Values of Debye temperature and bulk modulus were computed with AM05 in SIESTA 5.4.2 for 9 crystals that contain niobium. They are listed below.

\begin{tabular}{lrr}
\hline
crystal & elastic Debye temperature (K) & bulk modulus (GPa) \\
\hline
NbCu3Se4 (P-43m) & 235.08 & 35.0 \\
NbCu3S4 (P-43m) & 306.16 & 41.9 \\
NbAs (I4\_1md) & 441.31 & 177.2 \\
Li2TaNbO6 (R3) & 533.59 & 112.5 \\
BaNbO3 (cubic perovskite) & 537.39 & 182.0 \\
NbP (I4\_1md) & 550.33 & 205.3 \\
LiNbO3 (R3c) & 555.58 & 104.9 \\
Ba2NbAlO6 (Fm-3m) & 590.56 & 175.7 \\
NbO (Pm-3m) & 668.33 & 264.2 \\
\hline
\end{tabular}

NbO has the highest bulk modulus (264.2 GPa) and NbCu3Se4 the lowest (35.0 GPa). The Debye temperature and the bulk modulus tend to increase together: crystals with a higher Debye temperature mostly have a higher bulk modulus. LiNbO3 has a higher Debye temperature than NbAs (555.58 K against 441.31 K), but its bulk modulus is lower (104.9 GPa against 177.2 GPa). The same kind of exception occurs for Ba2NbAlO6 and BaNbO3. Although Ba2NbAlO6 has the higher Debye temperature of the two (590.56 K against 537.39 K), its bulk modulus is lower: 175.7 GPa against 182.0 GPa. NbP and LiNbO3 differ little in Debye temperature (550.33 K against 555.58 K) but clearly in bulk modulus (205.3 GPa against 104.9 GPa).